# Films that contain phosphorus: mean nearest-neighbour distance and surface energy

UPET 0.3.1 calculations with PET-OMat-S gave the mean nearest-neighbour distance and surface energy of the 11 films that contain phosphorus tabulated below.

| crystal | crystal structure | film | mean nearest-neighbour distance (Å) | surface energy (J/m²) |
|---|---|---|---|---|
| In5As4P(11-20) | R3m | 8.6 Å | 2.63 | 0.457 |
| ScCu2PS2(100) | I4/mmm | 7.3 Å | 2.34 | 0.637 |
| Ga2In3As4P(11-20) | R3m | 6.3 Å | 2.53 | 0.511 |
| Ta2AsP(11-20) | P-6m2 | 8.3 Å | 2.52 | 2.035 |
| AlP(10-10) | wurtzite | 6.7 Å | 2.31 | 0.765 |
| WP(100) | Pnma | 5.8 Å | 2.45 | 2.121 |
| Hf3P2(010) | Pnma | 5.3 Å | 2.59 | 1.897 |
| AlInP2(11-20) | R3m | 4.0 Å | 2.37 | 0.556 |
| NaMnP(100) | P4/nmm | 9.4 Å | 2.50 | 0.941 |
| Ga3As2P(100) | Imm2 | 5.9 Å | 2.41 | 0.637 |
| Al3In2AsP4(100) | Imm2 | 8.0 Å | 2.41 | 0.698 |

The highest surface energy belongs to WP(100) (2.121 J/m²), the lowest surface energy to In5As4P(11-20) (0.457 J/m²). Across these crystals, surface energy and mean nearest-neighbour distance vary without a clear connection.